Calculated density and elastic constant C11: crystals of space group R3m

Each row holds one of 13 crystals of space group R3m. The columns give density and elastic constant C11. The values come from calculations with SevenNet-l3i5 in SevenNet.

| crystal | density (g/cm³) | C11 (GPa) |
|---|---|---|
| Ga3In2N5 | 6.3 | 257.4 |
| TaNbW5Mo | 16.2 | 371.0 |
| AlGa6As4P3 | 4.4 | 114.5 |
| Al2Ga3As4P | 4.3 | 111.1 |
| Mg2Zn2CdO5 | 4.7 | 171.9 |
| ZrHfSiC | 8.0 | 273.4 |
| CdCoSi2As2 | 5.9 | 136.5 |
| GaInP2 | 4.3 | 105.6 |
| Al4SbAs2P | 3.5 | 104.2 |
| Cd2Sn2C3 | 7.0 | 116.0 |
| Co3Ag3Sn2 | 9.6 | 197.4 |
| AlInBiAs | 5.5 | 59.3 |
| Ga6InSb5P2 | 5.2 | 70.2 |

The elastic constant C11 and the density tend to rise together in this table. Compare Al2Ga3As4P with AlInBiAs. The elastic constant C11 of Al2Ga3As4P is higher: 111.1 GPa against 59.3 GPa. The density of Al2Ga3As4P is lower: 4.3 g/cm³ against 5.5 g/cm³.

AlGa6As4P3 and Ga6InSb5P2 form another exception. AlGa6As4P3 has the higher elastic constant C11 of the two, at 114.5 GPa against 70.2 GPa. Its density, however, is lower than that of Ga6InSb5P2, at 4.4 g/cm³ against 5.2 g/cm³. Averaged over the 5 crystals that contain phosphorus, the density is 4.3 g/cm³. Averaged over the others, it is 7.9 g/cm³. The density is highest for TaNbW5Mo (16.2 g/cm³). It is lowest for Al4SbAs2P (3.5 g/cm³).